## Films with (10-10) faces, calculated surface energy and mean nearest-neighbour distance

Below are surface energy and mean nearest-neighbour distance of 7 films with (10-10) faces. All values were calculated with SevenNet-0+D3(BJ) in SevenNet.

```
crystal            crystal structure    film  surface energy (J/m²)  mean nearest-neighbour distance (Å)
CdTe(10-10)                 wurtzite   8.1 Å                   0.31                               2.7706
ZnTe(10-10)                 wurtzite  14.8 Å                   0.41                               2.6071
AlAs(10-10)                 wurtzite  13.9 Å                   0.77                               2.4311
SiGe2Pb3C6(10-10)               P31m  10.4 Å                   0.89                               2.0211
MgO(10-10)                  wurtzite  14.3 Å                   1.63                               1.9420
BP(10-10)                   wurtzite   8.3 Å                   1.58                               1.9023
AlN(10-10)                  wurtzite   8.1 Å                   2.53                               1.8193
```

Where the surface energy is higher, the mean nearest-neighbour distance is usually smaller. An exception: MgO(10-10) has a higher surface energy than BP(10-10) (1.63 J/m² against 1.58 J/m²), while its mean nearest-neighbour distance is larger (1.9420 Å against 1.9023 Å). The mean nearest-neighbour distance is largest for CdTe(10-10), at 2.7706 Å, and smallest for AlN(10-10), at 1.8193 Å.